**Overview of densities of states near the Fermi level in crystals that contain lanthanum**

The densities of states near the Fermi level shown here for 10 crystals that contain lanthanum come from LDA calculations run in FLEUR. All calculations start from structures relaxed with PBEsol. The column for mean atomic mass is derived from the formula alone.

| crystal | structure | mean atomic mass (u) | DOS within 0.2 eV of the Fermi level (states/eV per atom) |
|---|---|---|---|
| RbLaSn2S6 | P4/mmm | 65 | 0.184 |
| LaPtSn | P-62m | 151 | 0.298 |
| CsLaSi4 | Pmmm | 64 | 0.321 |
| RbLaSi4 | Pmmm | 56 | 0.327 |
| KLaSi4 | Pmmm | 48 | 0.335 |
| LaTiO3 | cubic perovskite | 47 | 0.397 |
| NaLaSi4 | Pmmm | 46 | 0.536 |
| LaRhSn | P-62m | 120 | 0.693 |
| LaSc | P4/mmm | 92 | 1.112 |
| LaCo5 | P6/mmm | 72 | 1.731 |

The highest density of states near the Fermi level in the table belongs to LaCo5 (1.731 states/eV per atom), the lowest to RbLaSn2S6 (0.184 states/eV per atom). In these data, mean atomic mass and density of states near the Fermi level do not appear to be related in any clear way.